Computed change in volume per atom and distance to the site's neighbours for a set of point defects in crystals that contain sulfur

The 9 point defects in crystals that contain sulfur below are listed with their change in volume per atom and distance to the site's neighbours, computed by PET-OMAD-S in UPET.

```
crystal    crystal structure                      defect  change in volume (%)  mean distance to neighbours (Å)
SnPbSeS                  R3m  Cu-doped, cell of 28 atoms                  -1.5                            2.720
NiSbS                  P2_13  As-doped, cell of 24 atoms                  -1.4                            2.424
Cu2GeSe2S             Cmc2_1   P-doped, cell of 36 atoms                  -0.2                            2.258
Pb4SeS3                Pm-3m  Cl-doped, cell of 32 atoms                   0.1                            3.046
ZnCd3SeS3               Ima2  Al-doped, cell of 32 atoms                   0.5                            2.324
RhSbS                  P2_13                    12.5% Cl                   0.9                            2.548
Cd4Se3S                Pm-3m                      25% In                   1.7                            2.805
AlAg2BS4                 I-4  In-doped, cell of 40 atoms                   4.0                            2.437
CsCu4S3               P4/mmm                    16.7% Cl                   4.2                            2.693
```

Extremes of change in volume per atom: maximum 4.2 % (CsCu4S3 with 16.7% Cl), minimum -1.5 % (Cu-doped SnPbSeS). No clear relation between distance to the site's neighbours and change in volume per atom appears in this table. Pair with matching distance to the site's neighbours but differing change in volume per atom: Cu-doped SnPbSeS (2.720 Å, -1.5 %) and CsCu4S3 with 16.7% Cl (2.693 Å, 4.2 %). The 5 crystals that contain selenium have a mean change in volume per atom of 0.1 %, the remaining ones 1.9 %.